The table lists the formation energy and density of 7 crystals of space group C2/m, calculated with revPBE in SIESTA.

| crystal | formation energy (eV/atom) | density (g/cm³) |
|---|---|---|
| Ti2NiS4 | -1.1156 | 4.01 |
| Nb2O5 | -2.5737 | 4.32 |
| Ti5C2N3 | -1.5009 | 5.09 |
| CdBiS2Br | -0.5987 | 5.65 |
| VCo4Mo | 0.0110 | 8.75 |
| Ta4Co7Ag | 0.0064 | 12.69 |
| FeNiW4B4 | -0.4315 | 14.09 |

In this table, density and formation energy tend to rise together. FeNiW4B4 has a higher density than VCo4Mo (14.09 g/cm³ against 8.75 g/cm³), yet its formation energy is lower: -0.4315 eV/atom against 0.0110 eV/atom. The highest formation energy in the table belongs to VCo4Mo (0.0110 eV/atom), the lowest to Nb2O5 (-2.5737 eV/atom).